## Table of mean nearest-neighbour distance, minimum direct gap and formation energy for crystals that contain hafnium

Calculations with PBE+D3(BJ) in GPAW provided the mean nearest-neighbour distance, minimum direct gap and formation energy of the 10 crystals that contain hafnium listed here.

```
crystal     structure  mean nearest-neighbour distance (Å)  minimum direct gap (eV)  formation energy (eV/atom)
Hf3SnSe8        P-3m1                               2.6798                    0.964                      −1.053
HfTiI8             C2                               2.7129                    1.038                      −1.164
HfSnSe4          C2/m                               2.6902                    0.729                      −0.799
ZrHfSe3S           Pm                               2.6056                    0.491                      −1.430
ZrHf4Se10       P-3m1                               2.6724                    1.009                      −1.336
HfSnS4          P-3m1                               2.5597                    1.619                      −1.128
HfSnCl8            P2                               2.3930                    2.422                      −1.503
HfTiBr5Cl3         P1                               2.4167                    1.789                      −1.635
Hf5Se7S3           Cm                               2.5963                    0.559                      −1.445
HfSn2Se5S          Cm                               2.6573                    0.551                      −0.691
```

The highest formation energy belongs to HfSn2Se5S (−0.691 eV/atom). The lowest belongs to HfTiBr5Cl3 (−1.635 eV/atom). The mean nearest-neighbour distance and the formation energy tend to rise together: a larger mean nearest-neighbour distance usually comes with a higher formation energy. HfTiI8 and HfSn2Se5S run against this tendency. The mean nearest-neighbour distance is 2.7129 Å for HfTiI8 and 2.6573 Å for HfSn2Se5S, but the formation energy of HfTiI8, −1.164 eV/atom, is lower than that of HfSn2Se5S, −0.691 eV/atom. Of the crystals in the table, 5 contain tin. Their mean formation energy is −1.035 eV/atom, while the others average −1.402 eV/atom.